**Calculated mean nearest-neighbour distances for a set of crystals that contain fluorine**

For 18 crystals that contain fluorine, mean nearest-neighbour distances were calculated with PBEsol in GPAW and are tabulated below. The column of mean atomic mass follows directly from each formula.

```
crystal	mean nearest-neighbour distance (Å)	mean atomic mass (u)
BaCoPF (P4/nmm)	2.4035	61.6
VO2F (P4/mmm)	1.8347	25.5
CsSnF3 (cubic perovskite)	2.5477	61.7
LiAsF6 (R-3)	1.7991	24.5
K2CuF4 (I4/mmm)	2.1731	31.1
CsRbSnI5F (Imm2)	2.9095	110.1
KRuF6 (R-3m)	1.9886	31.8
MnF2 (P4_2/mnm)	2.1118	31.0
K2NiF4 (I4/mmm)	2.1722	30.4
LaSc2F9 (Cmmm)	2.0485	33.3
Rb4PF (P-6m2)	3.2759	65.3
InTl2BiF6 (Fm-3m)	2.4866	84.7
Rb3RuF6 (I4/mmm)	2.1995	47.1
Au4PF (P-43m)	2.2125	139.6
CrAlF5 (Immm)	1.8308	24.9
Cs2AuAsF6 (Fm-3m)	2.3197	65.2
CuSnPF (P4/mmm)	2.2356	58.1
CuF2 (rutile)	1.9344	33.8
```

Crystals with a higher mean atomic mass mostly have a larger mean nearest-neighbour distance as well. The trend does not hold for Au4PF and CsSnF3: with a higher mean atomic mass (139.6 u against 61.7 u), Au4PF has a smaller mean nearest-neighbour distance (2.2125 Å against 2.5477 Å). The mean nearest-neighbour distance ranges from 1.7991 Å for LiAsF6 to 3.2759 Å for Rb4PF.